Using GPAW with PBE, I obtained the densities of states near the Fermi level of 8 crystals of four elements, listed in the table below. The crystal structures had been relaxed with rVV10 before these calculations. The mean atomic mass in the table is not a result of the calculations but follows directly from the chemical formula.

```json
[
  {"crystal": "AlBAsN", "DOS within 0.2 eV of the Fermi level (states/eV per atom)": 0.15, "mean atomic mass (u)": 32},
  {"crystal": "Si4Ge2PbC3", "DOS within 0.2 eV of the Fermi level (states/eV per atom)": 0.17, "mean atomic mass (u)": 50},
  {"crystal": "AlBSbN", "DOS within 0.2 eV of the Fermi level (states/eV per atom)": 0.18, "mean atomic mass (u)": 43},
  {"crystal": "Si4Ge2SnC3", "DOS within 0.2 eV of the Fermi level (states/eV per atom)": 0.22, "mean atomic mass (u)": 41},
  {"crystal": "GaGe2SbTe5", "DOS within 0.2 eV of the Fermi level (states/eV per atom)": 0.28, "mean atomic mass (u)": 108},
  {"crystal": "ZrSi4Ge2C3", "DOS within 0.2 eV of the Fermi level (states/eV per atom)": 0.29, "mean atomic mass (u)": 38},
  {"crystal": "TaSi4Ge2C3", "DOS within 0.2 eV of the Fermi level (states/eV per atom)": 0.30, "mean atomic mass (u)": 47},
  {"crystal": "NbSi4Ge2C3", "DOS within 0.2 eV of the Fermi level (states/eV per atom)": 0.32, "mean atomic mass (u)": 39}
]
```

- NbSi4Ge2C3 has the highest density of states near the Fermi level in the table, at 0.32 states/eV per atom, while the lowest density of states near the Fermi level, 0.15 states/eV per atom, belongs to AlBAsN.
- I could not identify a clear trend linking the mean atomic masses to the densities of states near the Fermi level in this set.
- Separating the 5 crystals that contain carbon from the rest gives mean densities of states near the Fermi level of 0.26 states/eV per atom and 0.20 states/eV per atom, respectively.